**Calculated substitution energy and change in volume per atom for point defects in crystals that contain scandium**

This table lists substitution energy and change in volume per atom for 12 point defects in crystals that contain scandium, all calculated with PBEsol in VASP.

| crystal | crystal structure | defect | substitution energy (eV) | change in volume (%) |
|---|---|---|---|---|
| Sc2CdO4 | R3m | Zn-doped, cell of 28 atoms | −0.7 | −2.710 |
| ScZnAlO4 | R3m | Cu-doped, cell of 28 atoms | 2.6 | −0.163 |
| YScAlInN4 | Cm | O-doped, cell of 32 atoms | −2.3 | −0.115 |
| ScN | rock salt | Hf-doped, cell of 32 atoms | −0.8 | −0.056 |
| ScNbSi2O8 | I-4m2 | Ta-doped, cell of 48 atoms | −0.7 | 0.009 |
| ScHf5 | P-62m | Zr-doped, cell of 36 atoms | 0.0 | 0.011 |
| ScTaPd6 | P4/mmm | Cd-doped, cell of 32 atoms | 1.5 | 0.169 |
| YSc4InN6 | C2/m | Zr-doped, cell of 36 atoms | 0.0 | 0.197 |
| Sc6FeSb2 | P-62m | Sn-doped, cell of 27 atoms | 0.6 | 0.198 |
| YScInN3 | P3m1 | Sn-doped, cell of 24 atoms | 5.1 | 1.096 |
| NaScO2 | R-3m | Pb-doped, +4.5% biaxial strain in the (0001) plane, cell of 28 atoms | 3.9 | 3.068 |
| ScAl5N6 | C2/m | S-doped, cell of 36 atoms | 4.8 | 4.117 |

Roughly speaking, crystals with a larger change in volume per atom tend to have a higher substitution energy too. It doesn't hold for Zr-doped ScHf5 compared with Cu-doped ScZnAlO4. Its change in volume per atom is larger (0.011 % against −0.163 %), yet its substitution energy, at 0.0 eV, is lower than that of Cu-doped ScZnAlO4, at 2.6 eV. The range of change in volume per atom runs from −2.710 % for Zn-doped Sc2CdO4 up to 4.117 % for S-doped ScAl5N6. These are neutral defects, and any atom added or removed is exchanged with its pure element.